Crystals that contain manganese: Young's modulus, transverse speed of sound and net spin moment per atom

Calculated values of Young's modulus, transverse speed of sound and net spin moment per atom for 11 crystals that contain manganese follow. All runs used PBEsol in GPAW.

```
crystal           structure  Young's modulus (GPa)  transverse speed of sound (km/s)  net moment per atom (μB)
CsMnH3     cubic perovskite                  74.39                             2.595                       0.0
MnTe                  I-4m2                  25.47                             1.314                       0.0
RbMnH3     cubic perovskite                  80.99                             2.982                       0.0
Cs2MnHgF6             Fm-3m                  15.59                             1.045                       0.3
Mn3Ge                 Pm-3n                 222.96                             3.072                       0.5
MnZn2Au              P4/mmm                 123.66                             2.019                       0.7
MnInF3                  R3m                  51.42                             1.951                       1.0
KLiMnS2               I-4m2                  36.74                             2.324                       1.0
MnInBr3                 R3m                  31.79                             1.610                       1.0
KMnCuS2               I-4m2                  49.13                             2.257                       1.0
MnPt                   R-3m                 158.89                             2.028                       2.0
```

The transverse speed of sound is highest for Mn3Ge (3.072 km/s) and lowest for Cs2MnHgF6 (1.045 km/s). The Young's modulus tends to be higher where the transverse speed of sound is higher. Compare CsMnH3 and MnPt: the transverse speed of sound is 2.595 km/s against 2.028 km/s, the Young's modulus 74.39 GPa against 158.89 GPa, so CsMnH3 combines a higher transverse speed of sound with a Young's modulus that is lower.